Calculated values of formation energy, volume per atom and density across crystals of space group R-3m

The table below lists the formation energy, volume per atom and density of 9 crystals of space group R-3m, calculated with PBEsol in VASP 6.6.1. Note on the mean atomic mass: it follows from the composition and is not an output of the calculations.

```
crystal	mean atomic mass (u)	formation energy (eV/atom)	volume per atom (Å³)	density (g/cm³)
BaNa6P	38.3	-0.043	39.418	1.61
K4PI	52.4	-0.670	43.153	2.02
Mg4AlSb	41.0	-0.090	25.009	2.72
Mg6Sb3As	58.6	-0.287	27.344	3.56
Nb2CoNiSi2	59.9	-0.190	15.015	6.63
V3Mo2	68.9	-0.117	13.837	8.27
HfNbO4	55.9	-3.044	10.333	8.98
AgRu	104.5	0.557	14.815	11.71
Ta2W4Mo	170.5	-0.121	16.124	17.55
```

K4PI tops the table for volume per atom with 43.153 Å³, while HfNbO4 comes last with 10.333 Å³. Crystals with a larger volume per atom generally have a lower density, although the trend is not without exceptions. For Ta2W4Mo and V3Mo2 the pattern is reversed: Ta2W4Mo has the larger volume per atom (16.124 Å³ vs 13.837 Å³) but the higher density (17.55 g/cm³ vs 8.27 g/cm³). V3Mo2 packs its atoms more tightly, yet Ta2W4Mo is the denser crystal. This comes from the heavier atoms of Ta2W4Mo, which average 170.5 u against 68.9 u.